Calculated values of elastic constant C11 and isotopically pure lattice thermal conductivity at 300 K for 10 crystals with the zinc-blende structure are collected in the table. All calculations used PET-OMAD-S and were run in UPET 0.3.1.

| crystal | C11 (GPa) | lattice thermal conductivity at 300 K, single isotopes (W/(m K)) |
|---|---|---|
| BP | 300 | 497.2 |
| BeO | 329 | 398.7 |
| SnC | 199 | 240.8 |
| TiC | 208 | 83.6 |
| AlAs | 100 | 63.8 |
| HfC | 196 | 33.4 |
| GaSb | 71 | 28.8 |
| InAs | 77 | 21.5 |
| InSb | 70 | 14.0 |
| CdSe | 62 | 9.4 |

Crystals with a higher elastic constant C11 tend to have a higher isotopically pure lattice thermal conductivity at 300 K as well. One departure from this trend concerns BeO and BP. Although the elastic constant C11 of BeO is higher (329 GPa versus 300 GPa), its isotopically pure lattice thermal conductivity at 300 K is lower (398.7 W/(m K) versus 497.2 W/(m K)). No crystal in the table exceeds BeO in elastic constant C11, at 329 GPa, and none falls below CdSe, at 62 GPa.